We calculated the lattice parameter a and formation energy of 9 crystals of space group P4mm that contain selenium with PBEsol, using Quantum ESPRESSO 7.5, and the results are collected in the table. Unlike the other columns, the mean atomic mass needs no calculation beyond the chemical formula.

```
crystal      a (Å)  mean atomic mass (u)  formation energy (eV/atom)
CoSbSe3     4.1873                  83.5                     −0.0518
WSeO6       5.0448                  44.9                     −1.1414
Mg2ZnCdSe4  3.8631                  67.8                     −0.8213
LiNbSe3     4.8770                  67.4                     −0.6063
GeSnTeSe    4.1882                  99.5                     −0.2476
CdSnTeSe    4.1686                 109.4                     −0.3512
CsNa2CuSe2  5.0181                  66.7                     −0.5058
SrHfSb2Se2  4.0880                 111.3                     −0.9656
BaTiSe3     4.9795                  84.4                     −1.4560
```

If we compare the mean atomic mass with the lattice parameter a, the one generally rises as the other falls, though not in every case. The tendency does not always hold. For GeSnTeSe the mean atomic mass is 99.5 u, for Mg2ZnCdSe4 it is 67.8 u. The lattice parameter a of GeSnTeSe is 4.1882 Å, which is larger than the 3.8631 Å of Mg2ZnCdSe4. The largest lattice parameter a in the table belongs to WSeO6, at 5.0448 Å, and the smallest to Mg2ZnCdSe4, at 3.8631 Å.